**Films with (001) faces that contain tin: surface energy and band gap**

This table summarizes surface energy and band gap of 16 films with (001) faces that contain tin, as computed at the r2SCAN level with GPAW 26.7.0.

\begin{tabular}{lrrrr}
\hline
crystal & crystal structure & film & surface energy (J/m²) & band gap (eV) \\
\hline
RhSn(001) & P2\_13 & 10.3 Å & 1.051 & 0.0 \\
CuAgAu2Sn2(001) & Immm & 20.3 Å & 0.743 & 0.0 \\
SrSnP(001) & P4/nmm & 8.9 Å & 0.837 & 0.0 \\
Cu3Sn(001) & Pmmn & 14.3 Å & 0.880 & 0.0 \\
PdSn(001) & Pnma & 12.6 Å & 1.071 & 0.0 \\
AuSn4(001) & Ccce & 6.5 Å & 0.433 & 0.0 \\
SnS2(001) & Fd-3m & 10.4 Å & 0.392 & 1.2 \\
SnSe(001) & rock salt & 12.0 Å & 0.098 & 0.9 \\
NiAuSn(001) & I4/mmm & 18.8 Å & 0.752 & 0.0 \\
SnO2(001) & Fd-3m & 6.7 Å & 1.045 & 1.7 \\
Sn(001) & I4\_1/amd & 6.3 Å & 0.362 & 0.0 \\
CuAgSn(001) & I4/mmm & 6.3 Å & 0.467 & 0.0 \\
Ni3Sn2Bi2(001) & C2/m & 15.7 Å & 0.652 & 0.0 \\
GeSnO4(001) & I4\_1/a & 5.4 Å & 0.817 & 2.0 \\
PtSnSe(001) & P2\_13 & 6.4 Å & 0.415 & 0.8 \\
HfSnO4(001) & P2\_1/m & 13.6 Å & 1.361 & 2.8 \\
\hline
\end{tabular}

Among all entries, HfSnO4(001) has the highest surface energy at 1.361 J/m², while SnSe(001) has the lowest at 0.098 J/m². In this set, surface energy and band gap appear unrelated. On average, surface energy is 1.074 J/m² for the 3 crystals that contain oxygen and 0.627 J/m² for the rest.